### Effective hole mass, minimum direct gap and effective electron mass across crystals of four elements

These are calculated values, not measured ones: effective hole mass, minimum direct gap and effective electron mass for 14 crystals of four elements, computed with r2SCAN using VASP. All geometries come from an earlier relaxation with PBE.

```
crystal,structure,hole mass (mₑ),minimum direct gap (eV),electron mass (mₑ)
Al2Ga2InAs5,Cm,0.2,1.00,0.07
AlGaInP3,P3m1,0.3,1.40,0.14
Zn2Cd3SeS4,R3m,0.4,1.06,0.15
Al6Sb2As3P,P3m1,0.3,0.79,0.17
MgPb4Te2Se3,R3m,0.2,0.98,0.23
GePb4Te2Se3,Cm,0.2,0.67,0.24
Al5Ga2InN8,P-42m,0.6,2.87,0.25
YAlBN3,P3m1,1.1,2.11,0.34
AlInB2N4,P3m1,0.7,0.93,0.43
Li2TaNbO6,P4/m,1.7,2.75,0.47
LuYAl2O6,I-42m,1.1,4.38,0.72
Cs2BiAsO4,C2,3.5,2.70,0.87
LaTlSeS,R3m,0.4,2.82,1.01
LuScSi2O7,C2,3.1,5.32,2.22
```

There is a tendency for the effective hole mass to be larger where the effective electron mass is larger. LaTlSeS and YAlBN3 go against this: the effective electron mass of LaTlSeS is larger (1.01 mₑ against 0.34 mₑ), yet its effective hole mass is smaller (0.4 mₑ against 1.1 mₑ).